Calculated mean nearest-neighbour distance and maximum atomic spin moment of crystals that contain nickel

This table holds the mean nearest-neighbour distance and maximum atomic spin moment for 8 crystals that contain nickel. None of it is measured: the numbers were computed with PBE, using GPAW. No calculation is needed for the mean atomic mass: it follows from the chemical formula.

| crystal | structure | mean nearest-neighbour distance (Å) | max. spin moment of an atom (μB) | mean atomic mass (u) |
|---|---|---|---|---|
| Ni3Au5 | P4mm | 2.6428 | 0.536 | 145.12 |
| FeNiPt | Imm2 | 2.5970 | 2.890 | 103.21 |
| LaNi4Pt | Cmmm | 2.5499 | 0.401 | 94.79 |
| CoNiCuPt | P4mm | 2.5490 | 1.778 | 94.06 |
| FeCo3Ni3Pt | P4mm | 2.5157 | 2.733 | 75.48 |
| Co2NiAg | Pmm2 | 2.5137 | 1.803 | 71.11 |
| Ni3AgC | Pm-3m | 2.0775 | 0.000 | 59.19 |
| FeCoNi2 | F-43m | 2.4457 | 2.707 | 58.04 |

- The largest mean nearest-neighbour distance belongs to Ni3Au5, with 2.6428 Å, and the smallest mean nearest-neighbour distance to Ni3AgC, with 2.0775 Å.
- There is a rough trend in the table: a higher mean atomic mass mostly comes with a larger mean nearest-neighbour distance.
- An exception to watch for is Ni3AgC. Its mean atomic mass of 59.19 u is above the 58.04 u of FeCoNi2, and still its mean nearest-neighbour distance (2.0775 Å) is smaller than that of FeCoNi2 (2.4457 Å).